Minimum direct gaps of crystals of space group P2_1/c that contain oxygen, as calculated

What you see in the table are the minimum direct gaps of 10 crystals of space group P2_1/c that contain oxygen, calculated with HSE06@PBE using GPAW. Before any of this, the structures had already been relaxed with r2SCAN. We didn't compute the mean atomic mass. It is set by the formula of each crystal.

| crystal | minimum direct gap (eV) | mean atomic mass (u) |
|---|---|---|
| Li2SO4 | 8.16 | 15.7 |
| NaHSO4 | 7.80 | 17.2 |
| Sr2ZrHfO6 | 5.83 | 54.1 |
| BaZrAl2O6 | 5.77 | 37.9 |
| ZrHfO4 | 5.65 | 55.6 |
| GeTe2O6 | 5.56 | 47.1 |
| ZrSiO4 | 4.72 | 30.6 |
| WO3 | 3.35 | 58.0 |
| Ba2Sb2O5 | 2.65 | 66.5 |
| TaIrO4 | 2.06 | 72.9 |

The minimum direct gap is largest for Li2SO4 (8.16 eV) and smallest for TaIrO4 (2.06 eV). As a rough pattern, crystals with a higher mean atomic mass tend to have a smaller minimum direct gap, though not every pair follows it. One pair that breaks the pattern is Sr2ZrHfO6 and ZrSiO4. The mean atomic mass of Sr2ZrHfO6 is 54.1 u and that of ZrSiO4 is 30.6 u, yet the minimum direct gap of Sr2ZrHfO6, 5.83 eV, is larger than the 4.72 eV of ZrSiO4.